For this part of the work we calculated the entropy at 298 K and linear thermal expansion coefficient at 300 K of 7 crystals of space group P-4m2, using PET-OMAD-S as implemented in UPET, and the results are collected in the table below.

```
crystal,entropy at 298 K (J/(K·mol of atoms)),linear thermal expansion at 300 K (×10⁻⁶/K)
TaSiC2,16.4,2.29
Al2AsP,24.9,3.62
YScNi2Bi2,36.1,11.93
ZnCd2HgS4,36.6,4.46
ZnCd2HgSe4,43.5,3.88
Cu2IBr,44.6,13.28
ZnCd2HgTe4,47.6,5.02
```

Among these crystals, ZnCd2HgTe4 has the highest entropy at 298 K, at 47.6 J/(K·mol of atoms), while TaSiC2 has the lowest, at 16.4 J/(K·mol of atoms). There is a general tendency for the linear thermal expansion coefficient at 300 K to be larger where the entropy at 298 K is higher, even if not every crystal follows it. Against this trend, ZnCd2HgSe4 combines a higher entropy at 298 K than YScNi2Bi2 (43.5 J/(K·mol of atoms) versus 36.1 J/(K·mol of atoms)) with a linear thermal expansion coefficient at 300 K that is smaller (3.88 ×10⁻⁶/K versus 11.93 ×10⁻⁶/K). Calculations of this kind do not show whether all of these crystals can actually be made, and some of them exist only on paper.